**Values of change in volume per atom and substitution energy for a set of titanium-doped crystals**

The table lists change in volume per atom and substitution energy for 6 titanium-doped crystals. I calculated every value with LDA, running CP2K.

| crystal | crystal structure | defect | change in volume (%) | substitution energy (eV) |
|---|---|---|---|---|
| CdGeP2 | I-42d | Ti-doped, cell of 32 atoms | -0.605 | 0.0 |
| CaF2 | fluorite | Ti-doped, cell of 48 atoms | -1.245 | 4.0 |
| Sn2SeS3 | P3m1 | Ti-doped, +1% biaxial strain in the (0001) plane, cell of 24 atoms | -1.528 | -2.1 |
| SnO2 | I4_1/amd | Ti-doped, cell of 30 atoms | -1.532 | -4.6 |
| GeSn3O8 | P2 | Ti-doped, cell of 24 atoms | -1.842 | -4.7 |
| BiIO | P4/nmm | Ti-doped, cell of 24 atoms | -2.251 | -2.7 |

Of all the crystals here, Ti-doped CaF2 has the highest substitution energy (4.0 eV) and Ti-doped GeSn3O8 the lowest (-4.7 eV). There is a tendency for a higher substitution energy to come with a larger change in volume per atom. Against this, Ti-doped CaF2 has a higher substitution energy than Ti-doped CdGeP2 (4.0 eV against 0.0 eV), while its change in volume per atom is smaller: -1.245 % against -0.605 %. On average, the substitution energy is -4.0 eV for the 3 crystals that contain oxygen and 0.6 eV for the others. The defects are neutral, and their energies are for atoms exchanged with the pure elements.